The values below are calculated with PET-OMAD-S+D3(BJ) in UPET and cover the density and longitudinal speed of sound of 7 crystals that contain hafnium.

```
crystal	structure	density (g/cm³)	longitudinal speed of sound (km/s)
HfSe2	Pa-3	8.28	4.0
HfRhAs	half-Heusler	11.18	4.8
Hf3Ge3N8	P-6	7.19	5.0
BaHfS3	P4mm	5.82	5.0
Hf3Si3N8	P-6	6.60	5.4
Hf3Si3N8	C2	7.68	6.1
HfSi7C8	Pm	4.53	9.1
```

A higher longitudinal speed of sound largely goes together with a lower density, though not for every pair of crystals. Hf3Si3N8 (C2) departs from this trend: its longitudinal speed of sound is higher than that of BaHfS3 (6.1 km/s against 5.0 km/s), yet its density is higher (7.68 g/cm³ against 5.82 g/cm³).